The densities of states near the Fermi level of 7 crystals of space group Pm that contain germanium follow. They were calculated with CP2K 2026.2, using LDA. Before these calculations, the structures were relaxed with PBEsol. Unlike the other columns, the mean atomic mass follows from the formula.

| crystal | DOS within 0.2 eV of the Fermi level (states/eV per atom) | mean atomic mass (u) |
|---|---|---|
| Si2Ge3C3 | 0.059 | 38.8 |
| Si4GeC3 | 0.122 | 27.6 |
| CoNi3Si3Ge | 0.282 | 49.0 |
| CoNi3Si2Ge2 | 0.290 | 54.6 |
| CoNi3SiGe3 | 0.308 | 60.1 |
| Zn3Ni3Ge2 | 0.390 | 64.7 |
| Ti2Mo2Si3Ge | 0.489 | 55.6 |

Of all entries, Ti2Mo2Si3Ge has the highest density of states near the Fermi level: 0.489 states/eV per atom. At the other end is Si2Ge3C3, with 0.059 states/eV per atom. As a rule, the mean atomic mass is higher where the density of states near the Fermi level is higher. The rule is not strict. Not every pair fits. For Si4GeC3 the density of states near the Fermi level is 0.122 states/eV per atom and the mean atomic mass is 27.6 u. For Si2Ge3C3 they are 0.059 states/eV per atom and 38.8 u. The mean atomic mass of Si4GeC3 is lower, although its density of states near the Fermi level is higher.